For 13 films with (100) faces, the work function and density of states near the Fermi level were calculated with PBEsol, using VASP, and are collected in the table. The calculations were performed on structures relaxed in advance with PBE.

| crystal | crystal structure | film | work function (eV) | DOS within 0.2 eV of the Fermi level (states/eV per atom) |
|---|---|---|---|---|
| VAl3(100) | I4/mmm | 3.8 Å | 4.44 | 0.8 |
| CoPdSi2(100) | P2_1 | 9.3 Å | 4.68 | 0.5 |
| TiMoSi2Ge2(100) | C2 | 4.2 Å | 4.63 | 0.5 |
| AuRhPb4(100) | I422 | 7.1 Å | 3.63 | 0.5 |
| VNi2(100) | Immm | 6.3 Å | 4.48 | 1.2 |
| PdSn2Pb2(100) | P2/c | 18.1 Å | 3.93 | 0.4 |
| CaN2(100) | I4/mmm | 9.0 Å | 2.61 | 0.6 |
| PdIrGe(100) | P4/nmm | 9.7 Å | 5.02 | 0.6 |
| Pt2SiGe(100) | Pmma | 9.9 Å | 4.87 | 0.2 |
| Al2NiPt(100) | Pmn2_1 | 4.1 Å | 4.79 | 0.5 |
| TiNbP2(100) | Imm2 | 8.3 Å | 4.60 | 0.9 |
| Re2SiGe(100) | P2_1 | 4.9 Å | 4.83 | 0.7 |
| TiCu2Mo(100) | Pmn2_1 | 8.8 Å | 4.60 | 0.9 |

The work function ranges from 2.61 eV for CaN2(100) to 5.02 eV for PdIrGe(100). In these data, the work function gives no clear indication of the density of states near the Fermi level. A mean work function of 4.84 eV is found for the 4 crystals that contain germanium. For the others, the mean is 4.20 eV.